Computed band gap, ionisation energy and electron affinity of films with (001) faces

Each row is one of 8 films with (001) faces, and the columns give the band gap, ionisation energy and electron affinity. The numbers are calculated, using rSCAN as implemented in VASP. The crystal structures were relaxed beforehand with r2SCAN, and these calculations start from those structures.

```
crystal,crystal structure,film,band gap (eV),ionisation energy (eV),electron affinity (eV)
BaWO4(001),I4_1/a,12.5 Å,4.98,7.3,2.3
CsK2I3(001),–,"12 Å, K at the surface",4.07,6.0,1.9
Li4HN(001),I4_1/a,12.3 Å,1.17,2.5,1.4
NaH(001),rock salt,7.2 Å,3.61,4.4,0.8
CdCl2(001),Pnnm,7.8 Å,3.44,8.1,4.7
SnO2(001),Pbcn,10.5 Å,1.09,7.6,6.5
CaCl2(001),Pnnm,8.2 Å,5.81,7.5,1.7
SrH2(001),Pnma,7.2 Å,3.51,4.7,1.2
```

As a rough pattern, crystals with a higher ionisation energy also tend to have a larger electron affinity, though not every pair follows it. NaH(001) and Li4HN(001) go against the trend. NaH(001) has the higher ionisation energy of the two (4.4 eV versus 2.5 eV), but its electron affinity of 0.8 eV is smaller than the 1.4 eV we get for Li4HN(001). If we split the table, the 3 crystals that contain hydrogen average 1.1 eV in electron affinity, and the others average 3.4 eV.